Results for crystals of space group Immm: minimum optical phonon frequency, minimum direct gap and lattice parameter a

This table holds the minimum optical phonon frequency, minimum direct gap and lattice parameter a of 6 crystals of space group Immm. All values were computed in VASP at the LDA level.

| crystal | min. optical phonon at Γ (cm⁻¹) | minimum direct gap (eV) | a (Å) |
|---|---|---|---|
| CaMg4O5 | 154 | 4.417 | 3.009 |
| Na2NiO2 | 151 | 1.067 | 2.803 |
| Mg4ZnO5 | 146 | 3.817 | 2.955 |
| Mg4CdO5 | 107 | 3.000 | 3.006 |
| Mg4HgO5 | −84 | 1.713 | 3.030 |
| Zr2GeO6 | −297 | 1.001 | 3.496 |

- As a tendency, the crystals with the larger minimum direct gaps are also those with the higher minimum optical phonon frequencies, with some exceptions.
- Compare Mg4CdO5 and Na2NiO2: the minimum direct gap is 3.000 eV for Mg4CdO5 and 1.067 eV for Na2NiO2, while the minimum optical phonon frequency is 107 cm⁻¹ and 151 cm⁻¹. So here the larger minimum direct gap goes with the lower minimum optical phonon frequency.
- Of the crystals in the table, CaMg4O5 has the highest minimum optical phonon frequency, 154 cm⁻¹, and Zr2GeO6 the lowest, −297 cm⁻¹.
- Replacing one element by the next heavier one of its group lowers the minimum optical phonon frequency each time: Mg4ZnO5 146 cm⁻¹, Mg4CdO5 107 cm⁻¹, Mg4HgO5 −84 cm⁻¹.

A few words on reading the phonon table: any frequency listed as negative is really imaginary, and an imaginary mode shows that the structure is not stable in this form.